I ran MACE-MPA-0 calculations in MACE for 13 point defects in crystals that contain tin, and the table gives their change in volume per atom and distance to the site's neighbours.

| crystal | crystal structure | defect | change in volume (%) | mean distance to neighbours (Å) |
|---|---|---|---|---|
| Si3GeSn2C4 | R3m | B-doped, cell of 30 atoms | 0.14 | 1.909 |
| HfSnO4 | Cmmm | 6.25% N, −0.8% biaxial strain in the (010) plane | 0.32 | 2.025 |
| Si3Ge4Sn | Cm | B-doped, cell of 32 atoms | -2.42 | 2.197 |
| Zn3Ag3Sn2 | Pm | 8.33% Al, −0.5% biaxial strain in the (010) plane | 0.12 | 2.900 |
| SnSiO4 | Cmmm | Bi-doped, cell of 48 atoms | 1.69 | 2.177 |
| SiGeSn4N8 | Pm | 25% Al | -7.96 | 1.889 |
| Ti3SnO8 | Immm | 3.12% N | 1.02 | 1.949 |
| HfSnSe2S2 | C2 | Sb-doped, cell of 30 atoms | -0.24 | 2.496 |
| SnC | R3m | 14.3% Ga | -3.11 | 2.112 |
| SiGe4Sn | P2_1 | As-doped, cell of 36 atoms | -1.29 | 2.564 |
| GeSn3C2 | P3m1 | 12.5% N | 0.18 | 2.266 |
| SiGe6Sn5 | P3m1 | 5.56% Sb | 1.30 | 2.791 |
| CdSnAs2 | R-3m | Ga-doped, cell of 28 atoms | -1.49 | 2.684 |

At the top of the change in volume per atom range is Bi-doped SnSiO4 with 1.69 %, and at the bottom is SiGeSn4N8 with 25% Al with -7.96 %. In this table, the distance to the site's neighbours and the change in volume per atom show no clear relation. For the crystals that contain oxygen, 3 in all, the mean change in volume per atom comes to 1.01 %, against -1.48 % for the remaining ones. A pair with almost equal distance to the site's neighbours is B-doped Si3Ge4Sn and Bi-doped SnSiO4, at 2.197 Å and 2.177 Å. Their change in volume per atom differs clearly, at -2.42 % and 1.69 %.